This memo covers 11 crystals of four elements. Their Young's modulus and formation energy come from PBEsol calculations run in Quantum ESPRESSO 7.5 and are given in the table that follows.

```
crystal            Young's modulus (GPa)  formation energy (eV/atom)
Al2GaBSb4 (Pmm2)                    87.2                      0.1197
GaIn3As3N (Pmm2)                    75.4                     -0.0334
CdHgTeSe (Pmm2)                     37.4                     -0.2935
Zn2HgSeS2 (Imm2)                    67.7                     -0.5630
MgGa2GeN4 (I-4)                    238.0                     -0.6316
ScGa2InN4 (Pm)                     175.7                     -0.7120
ScAl2GaN4 (R-3m)                   409.6                     -1.2035
ZrTaCN (P4/mmm)                    481.7                     -1.2505
Sc2AlInN4 (Cm)                     330.4                     -1.2563
AlGaCu2O4 (P-3m1)                  188.9                     -1.7425
Sr2TaAlO6 (Fm-3m)                  285.7                     -3.1843
```

In most rows, a higher Young's modulus is paired with a lower formation energy. Treat this as a tendency, not a rule. When ScAl2GaN4 and AlGaCu2O4 are compared, the tendency is reversed: ScAl2GaN4 has the higher Young's modulus, 409.6 GPa against 188.9 GPa, yet its formation energy is higher, -1.2035 eV/atom against -1.7425 eV/atom. Of the crystals listed, ZrTaCN has the highest Young's modulus (481.7 GPa) and CdHgTeSe has the lowest Young's modulus (37.4 GPa). The mean Young's modulus is 285.1 GPa among the 6 crystals that contain nitrogen and 133.4 GPa among those that do not.